## Table of densities of states near the Fermi level for crystals that contain hafnium

PBEsol calculations in ABINIT 10.8.3 supply the densities of states near the Fermi level for the 14 crystals that contain hafnium of this table. Structural relaxation preceded these calculations and used PBE. The mean atomic mass is not a calculated result but follows from the formula.

| crystal | mean atomic mass (u) | DOS within 0.2 eV of the Fermi level (states/eV per atom) |
|---|---|---|
| HfNb4C5 (R-3m) | 61 | 0.26 |
| Hf2VWSi4 (Pmmm) | 88 | 0.72 |
| Hf3MoN2 (Amm2) | 110 | 0.49 |
| HfMo (Cmmm) | 137 | 1.08 |
| Hf3N2 (R3m) | 113 | 0.59 |
| Hf2TaVC2 (Cm) | 102 | 0.66 |
| HfNbC2 (P4/mmm) | 74 | 0.30 |
| HfVN2 (Pmmn) | 64 | 0.48 |
| Hf2TiC3 (P-3m1) | 73 | 0.15 |
| Hf5Al2C3 (R-3m) | 98 | 0.27 |
| ZrHfN2 (Pmmn) | 74 | 0.24 |
| Hf2VMoSi4 (Pmmm) | 77 | 0.82 |
| HfCo2PtSi4 (Pm) | 75 | 0.44 |
| ZrHfC2 (P4/mmm) | 73 | 0.14 |

A higher mean atomic mass mostly goes with a higher density of states near the Fermi level. Hf3MoN2 has a higher mean atomic mass than Hf2VMoSi4 (110 u against 77 u). Its density of states near the Fermi level, at 0.49 states/eV per atom, is nevertheless lower than the 0.82 states/eV per atom of Hf2VMoSi4. The 3 crystals that contain molybdenum have a mean density of states near the Fermi level of 0.80 states/eV per atom. The others average 0.39 states/eV per atom.